### Properties of crystals that contain iron: shear modulus and formation energy

The table below gives the shear modulus and formation energy of 8 crystals that contain iron, all calculated with MACE-MPA-0 in MACE.

```
crystal	structure	shear modulus (GPa)	formation energy (eV/atom)
NaLiFe2Sb2	P4mm	9.5	-0.1171
FePd3B4	Cm	48.9	-0.0307
Fe2CoPt	Pmmm	69.4	-0.0984
Ga2Fe3Co3Ni2	P4mm	77.1	-0.1591
Ti2MnAl2FeNi2	P-4m2	79.1	-0.4760
Fe2CoRh	Heusler	85.8	-0.0259
Fe2SiGe	P-6m2	90.4	-0.2313
MnFeNi9Pt	P4mm	96.5	-0.0868
```

In this table the highest formation energy belongs to Fe2CoRh (−0.0259 eV/atom) and the lowest to Ti2MnAl2FeNi2 (−0.4760 eV/atom). Across the table, the formation energy does not follow the shear modulus in any evident way. A mean formation energy of −0.2406 eV/atom is found for the 3 crystals that contain nickel, and one of −0.1007 eV/atom for the remainder. It should be borne in mind that calculations of this sort cannot establish whether all of these crystals can be made. Some exist only on paper.